## Point defects in crystals that contain hafnium: maximum gap near the Fermi level, outward shift of the neighbours and defect formation energy

The table lists the maximum gap near the Fermi level, outward shift of the neighbours and defect formation energy of 6 point defects in crystals that contain hafnium. We calculate all values with PBEsol in Quantum ESPRESSO.

| crystal | crystal structure | defect | max. gap near the Fermi level (eV) | mean outward shift of neighbours (Å) | defect formation energy (eV) |
|---|---|---|---|---|---|
| ZrHfSiGeO8 | I-4m2 | O vacancy (next to 1 Ge), cell of 35 atoms | 3.35 | -0.376 | 3.736 |
| ZrHfO4 | Pmn2_1 | Hf-on-Zr antisite, cell of 24 atoms | 3.79 | -0.015 | -0.367 |
| HfO2 | P4_2/mnm | O vacancy, cell of 23 atoms | 2.48 | -0.015 | 1.650 |
| Zr3HfO8 | Pmm2 | Hf-on-Zr antisite (site 2 of 2), cell of 24 atoms | 4.18 | -0.005 | -0.300 |
| HfTiO4 | C2/m | O vacancy (site 2 of 4), cell of 35 atoms | 2.66 | 0.013 | 5.872 |
| HfTiPb2O6 | P4mm | O vacancy (next to 1 Hf and 1 Ti), cell of 29 atoms | 1.19 | 0.082 | 5.040 |

The defect formation energy ranges from -0.367 eV for the Hf-on-Zr antisite in ZrHfO4 up to 5.872 eV for the O vacancy in HfTiO4. As a rule, the table shows a smaller maximum gap near the Fermi level for crystals whose defect formation energy is higher. The trend breaks for the O vacancy in ZrHfSiGeO8 and the O vacancy in HfO2. Although the defect formation energy of the O vacancy in ZrHfSiGeO8 is higher (3.736 eV, compared with 1.650 eV for the O vacancy in HfO2), the maximum gap near the Fermi level of the O vacancy in ZrHfSiGeO8 is larger (3.35 eV, compared with 2.48 eV). If we split the table, the 3 crystals that contain zirconium reach a mean defect formation energy of 1.023 eV, and the rest reach 4.187 eV. These energies describe neutral defects, with atoms exchanged with the pure elements.